We look at 12 crystals of space group C2/m that contain nitrogen. Their density and volume per atom were calculated with SevenNet-l3i5. The code was SevenNet. Note on the mass column: it is taken from the formula, not from the calculations.

\begin{tabular}{lrrr}
\hline
crystal & mean atomic mass (u) & density (g/cm³) & volume per atom (Å³) \\
\hline
Zr2Hf3N5 & 78.80 & 11.001 & 11.894 \\
Hf4SiGeN8 & 66.20 & 9.147 & 12.017 \\
HfTi4N5 & 44.00 & 7.266 & 10.056 \\
Zr6CN5 & 52.45 & 6.990 & 12.460 \\
ScInN2 & 46.95 & 6.308 & 12.358 \\
YSc2In2N5 & 47.85 & 6.192 & 12.831 \\
ZrTi6N7 & 34.03 & 5.661 & 9.983 \\
ScGaN2 & 35.67 & 5.500 & 10.771 \\
Sc2Al2InN5 & 32.87 & 5.102 & 10.700 \\
Al5GaN6 & 24.06 & 4.641 & 8.607 \\
Sc6AlN7 & 28.20 & 4.205 & 11.134 \\
ScAlN2 & 24.99 & 4.139 & 10.025 \\
\hline
\end{tabular}

Crystals with a larger volume per atom mostly have a higher mean atomic mass as well. Compare YSc2In2N5 with Zr2Hf3N5. YSc2In2N5 has the larger volume per atom: 12.831 Å³ against 11.894 Å³. Its mean atomic mass is lower, though: 47.85 u against 78.80 u.